Below are the gap between filled and empty levels and maximum atomic spin moment of 6 tin-doped crystals, all computed with LDA using GPAW. The structures were relaxed beforehand with PBE, a different method.

```
crystal,crystal structure,defect,gap between filled and empty levels (eV),max. spin moment of an atom (μB)
K2GeAs2,Ibam,"Sn-doped, cell of 30 atoms",0.15,0.163
BPO4,I-4,"Sn-doped, cell of 30 atoms",0.02,0.095
NaAuF4,I4/mcm,"Sn-doped, cell of 24 atoms",0.51,0.572
Li2TaNbO6,R3,"Sn-doped, cell of 40 atoms",0.00,0.062
AlN,wurtzite,"Sn-doped, cell of 36 atoms",0.00,0.144
LiPF6,R-3,"Sn-doped, +3% biaxial strain in the (0001) plane, cell of 32 atoms",0.00,0.063
```

In most cases, a crystal with a larger maximum atomic spin moment also has a larger gap between filled and empty levels. Compare Sn-doped AlN and Sn-doped BPO4: the maximum atomic spin moment of Sn-doped AlN is larger (0.144 μB against 0.095 μB), but its gap between filled and empty levels is smaller (0.00 eV against 0.02 eV).